## A table of mean nearest-neighbour distance and density for crystals that contain lithium

This table gives calculated mean nearest-neighbour distance and density for 15 crystals that contain lithium. The calculations used r2SCAN and were run in the unnamed code. Mean atomic masses were taken from the formulas rather than calculated.

```
crystal,mean nearest-neighbour distance (Å),mean atomic mass (u),density (g/cm³)
LiPTeO6 (Imma),1.7930,29.1,4.195
LiGaTe2 (R3m),2.5954,83.0,4.613
LiTi2 (I4/mmm),2.7553,34.2,3.078
LiLa2MgAg4 (P4/mmm),3.1286,92.6,6.511
LiNb (CsCl type),2.7048,49.9,5.442
LiCuS (P-42m),2.3976,34.2,3.977
LiSbS3 (R3c),2.4815,45.0,3.697
Li3Ag3Sn2 (Pmm2),2.8582,72.7,6.724
Li3PO4 (Pnma),1.6845,14.5,2.464
Li2PdPt2SN8 (C2/m),1.8923,46.8,7.234
Li4Br3Cl (Pm-3m),2.6991,37.9,3.198
Li2LuInO4 (I-4m2),2.1827,46.0,6.747
Li2SiPb (P6_3/mmc),2.8229,62.3,4.635
NaLiTe2 (P6_3/mmc),2.9968,71.3,4.122
CaLiSn (P-6m2),2.9791,55.2,3.664
```

Crystals with a larger mean nearest-neighbour distance tend to have a higher mean atomic mass as well. The tendency does not hold for LiTi2 and Li2PdPt2SN8. With 2.7553 Å, LiTi2 has a larger mean nearest-neighbour distance than Li2PdPt2SN8 (1.8923 Å), while its mean atomic mass, 34.2 u, is lower than that of Li2PdPt2SN8 (46.8 u). Of all entries, LiLa2MgAg4 has the largest mean nearest-neighbour distance (3.1286 Å) and Li3PO4 the smallest mean nearest-neighbour distance (1.6845 Å).

Keep in mind that some of these crystals have only been described on paper. The calculations do not tell us whether all of them can be made.